**Minimum direct gap and volume per atom across crystals of four elements**

The table lists the minimum direct gap and volume per atom of 16 crystals of four elements, all calculated with PBEsol in VASP 6.6.1.

| crystal | structure | minimum direct gap (eV) | volume per atom (Å³) |
|---|---|---|---|
| ZrHfSi2O8 | I-4m2 | 5.166 | 10.8 |
| La4LuSc3O12 | P-1 | 3.790 | 13.4 |
| CsRbZrCl6 | F-43m | 3.609 | 29.8 |
| Al3GaCd2S8 | C2 | 2.593 | 22.1 |
| Hg3PClO4 | P2_13 | 2.586 | 16.1 |
| Ba2LiInO4 | P4/mmm | 1.870 | 17.7 |
| Ag5PS4Cl2 | Amm2 | 1.611 | 20.5 |
| Cs2LiVS4 | Fddd | 1.573 | 29.7 |
| Sc2Al3In2N7 | R3m | 1.524 | 10.4 |
| Mg2AlAuTe4 | I-42m | 1.141 | 31.3 |
| LaGaAu2O4 | C2/m | 1.106 | 15.4 |
| Zn6Te2SeS3 | Pmm2 | 1.083 | 22.5 |
| CoCuSeO | R3m | 0.505 | 13.8 |
| ScAlGa2N4 | Cmmm | 0.490 | 9.6 |
| ZrSi2PbO8 | Pmmm | 0.423 | 10.8 |
| GaInBP3 | Imm2 | 0.344 | 18.4 |

Sorting the crystals by volume per atom gives no recognizable pattern in the minimum direct gap. No crystal in the table exceeds the volume per atom of Mg2AlAuTe4, and none falls below that of ScAlGa2N4.